Here are 11 crystals that contain magnesium with their band gap and effective hole mass, calculated with PBE+D3(BJ) using Quantum ESPRESSO. Relaxation of the structures was done earlier, with PBEsol. The mean atomic mass in the table is not a calculated result. It follows directly from the formula.

\begin{tabular}{lrrrr}
\hline
crystal & structure & band gap (eV) & hole mass (mₑ) & mean atomic mass (u) \\
\hline
Mg6SbPN2 & P4/mmm & 1.194 & 0.2 & 32.66 \\
MgCd3Se2S2 & P3m1 & 0.947 & 0.3 & 72.95 \\
Mg3Zn2O5 & I4/mmm & 2.158 & 0.9 & 28.37 \\
Mg5Cd2Hg3TeSeS8 & Pm & 0.373 & 0.3 & 70.56 \\
MgHgSe2 & P3m1 & 0.298 & 0.1 & 95.71 \\
MgZn3O4 & Cm & 1.368 & 0.7 & 35.56 \\
MgSiO3 & C2/m & 4.653 & 2.6 & 20.08 \\
MgGeO3 & C2/m & 2.943 & 2.9 & 28.99 \\
MgHgS2 & P3m1 & 0.794 & 0.3 & 72.25 \\
Mg3Hg3Se4S2 & Cm & 0.456 & 0.2 & 87.89 \\
Mg2SiGeO6 & Cm & 3.526 & 2.8 & 24.53 \\
\hline
\end{tabular}

Where the band gap is larger, the effective hole mass tends to be larger too. Mg6SbPN2 doesn't follow this. Its band gap is larger than that of Mg5Cd2Hg3TeSeS8 (1.194 eV against 0.373 eV), yet its effective hole mass, 0.2 mₑ, is smaller than the 0.3 mₑ of Mg5Cd2Hg3TeSeS8. Taking the 5 crystals that contain oxygen, the mean effective hole mass is 2.0 mₑ, against 0.2 mₑ for the rest. In terms of effective hole mass, the range runs from 0.1 mₑ for MgHgSe2 up to 2.9 mₑ for MgGeO3.